The density of states near the Fermi level and work function shown for the following 12 films that contain silver were obtained by calculation, with r2SCAN+SOC as the method and the unnamed code as the code. These calculations start from structures that had already been relaxed with PBE.

```
crystal             crystal structure                     film  DOS within 0.2 eV of the Fermi level (states/eV per atom)  work function (eV)
Ag2F(11-20)                 CdI2 type                    7.6 Å                                                       0.11                 4.3
AgAuPd(001)                         –  12 Å, Ag at the surface                                                       0.37                 4.2
Ni2Cu2Ag2SnSb(110)                  –   9 Å, Sb at the surface                                                       0.41                 4.4
InAg3(111)                 Cu3Au type                    9.8 Å                                                       0.41                 4.4
NiCuAgSn(110)                       –   9 Å, Sn at the surface                                                       0.44                 4.4
Ni2Cu2Ag2AuSn(110)                  –   9 Å, Au at the surface                                                       0.46                 4.6
LaAl3Ag(100)                     I4mm                    8.7 Å                                                       0.56                 4.0
AlAg(11-20)                      R-3m                    4.4 Å                                                       0.64                 4.5
Ag5Se3Br2(110)                      –  10 Å, Br at the surface                                                       0.74                 6.0
Ag5Te2Se3(110)                      –  10 Å, Te at the surface                                                       0.83                 5.5
AgSe(110)                           –  10 Å, Se at the surface                                                       0.91                 6.0
Ag5Se3S2(110)                       –   10 Å, S at the surface                                                       0.95                 6.1
```

As a rule, the work function is larger where the density of states near the Fermi level is higher, though the trend is not strict. Compare LaAl3Ag(100) with Ni2Cu2Ag2SnSb(110): the density of states near the Fermi level is 0.56 states/eV per atom for LaAl3Ag(100) and 0.41 states/eV per atom for Ni2Cu2Ag2SnSb(110), so LaAl3Ag(100) has the higher density of states near the Fermi level. Its work function, however, is smaller, 4.0 eV against 4.4 eV.